**Overview of the calculated mean nearest-neighbour distance and electron affinity of films that contain sodium**

For 11 films that contain sodium, the mean nearest-neighbour distance and electron affinity were calculated with r2SCAN using the unnamed plane-wave code, and the results are given in the table.

```
crystal	crystal structure	film	mean nearest-neighbour distance (Å)	electron affinity (eV)
ThNa2F6(10-10)	P-62m	20.7 Å	2.258	1.091
K2Na3Cl5(100)	I4/mmm	6.3 Å	2.837	1.306
NaMoO2(11-20)	R-3m	5.6 Å	2.047	1.963
Na2HfZnO4(010)	C2/m	4.7 Å	2.041	2.489
KNa2AsO4(100)	I-42m	8.6 Å	1.953	2.676
Na3Ag2Cl5(010)	Immm	11.0 Å	2.745	2.775
Na3Bi(110)	Fm-3m	13.4 Å	3.184	3.420
NaCdSb(010)	Pnma	7.1 Å	2.955	3.545
NaNbO3(11-20)	R3c	11.0 Å	1.964	3.742
NaCrS2(11-20)	R-3m	8.8 Å	2.461	4.050
NaCrSe2(11-20)	R-3m	7.4 Å	2.569	4.183
```

Within this set, the electron affinity cannot be inferred from the mean nearest-neighbour distance, as no clear trend connects the two. The electron affinity is largest for NaCrSe2(11-20) (4.183 eV) and smallest for ThNa2F6(10-10) (1.091 eV).